Films that contain nitrogen: density of states near the Fermi level, surface energy, work function and mean nearest-neighbour distance

The table below gives the density of states near the Fermi level, surface energy, work function and mean nearest-neighbour distance of 10 films that contain nitrogen, which I calculated with PBE in the unnamed code.

```
crystal,crystal structure,film,DOS within 0.2 eV of the Fermi level (states/eV per atom),surface energy (J/m²),work function (eV),mean nearest-neighbour distance (Å)
Ta3CN2(010),Amm2,9.2 Å,0.48,3.06,4.462,2.055
Nb2CN(11-20),R-3m,9.5 Å,0.48,2.55,3.675,2.109
Nb2V2CN3(010),Cm,4.6 Å,0.63,2.38,3.950,2.004
ZrNbN2(11-20),P-6m2,6.1 Å,0.55,2.26,3.740,2.101
Zr3TiN2(010),Amm2,11.5 Å,0.84,2.15,3.351,2.177
ZrN(10-10),NiAs type,8.3 Å,0.39,2.03,3.415,2.243
TaW2N3(11-20),P-6m2,5.8 Å,0.48,1.93,4.503,2.097
Hf2TiCN2(010),Imm2,4.5 Å,0.48,1.58,2.546,2.168
Hf3CN2(110),I4/mmm,6.9 Å,0.23,1.53,2.612,2.225
HfN(001),rock salt,15.9 Å,0.33,1.48,2.297,2.234
```

On the whole, the work function falls as the mean nearest-neighbour distance rises, though not for every pair. ZrN(10-10) and Hf2TiCN2(010) go against this: ZrN(10-10) has the larger mean nearest-neighbour distance of the two (2.243 Å against 2.168 Å), yet its work function is larger (3.415 eV against 2.546 eV).

ZrN(10-10) and HfN(001) have nearly the same mean nearest-neighbour distance (2.243 Å and 2.234 Å) but clearly different work function (3.415 eV and 2.297 eV). The mean nearest-neighbour distance ranges from 2.004 Å for Nb2V2CN3(010) to 2.243 Å for ZrN(10-10).